The table below lists the minimum optical phonon frequency and elastic constant C12 of 11 crystals that contain gold, all calculated with MACE-MPA-0 in MACE.

| crystal | min. optical phonon at Γ (cm⁻¹) | C12 (GPa) |
|---|---|---|
| Zr2CoAuSn2 (R3m) | 84 | 95.8 |
| Rb5AuSb2 (R-3m) | 32 | 12.6 |
| AuPd3SnBi (P3m1) | 40 | 94.7 |
| Ca3Au8 (Im-3m) | −41 | 38.6 |
| Fe3Au (Cu3Au type) | 110 | 141.8 |
| Ti3Au (Cu3Au type) | 99 | 133.7 |
| CuAu2Sn (Heusler) | 71 | 103.9 |
| Al2Au3Pd3 (R-3m) | 54 | 140.0 |
| MgBe4Au3 (R3) | 64 | 125.5 |
| Cu3Au3Sn2 (R-3m) | 28 | 95.7 |
| AlAuTe2 (P-3m1) | 33 | 58.1 |

Crystals with a higher minimum optical phonon frequency tend to have a higher elastic constant C12 as well. Not every pair follows this pattern. Although Zr2CoAuSn2 has a higher minimum optical phonon frequency than Al2Au3Pd3, 84 cm⁻¹ versus 54 cm⁻¹, its elastic constant C12 of 95.8 GPa is lower than that of Al2Au3Pd3, which is 140.0 GPa. At one end of the range stands Fe3Au, with a minimum optical phonon frequency of 110 cm⁻¹, and at the other Ca3Au8, with −41 cm⁻¹.

Negative numbers in the phonon table follow a common convention: they denote imaginary frequencies. A structure with an imaginary frequency is not stable in the form considered here.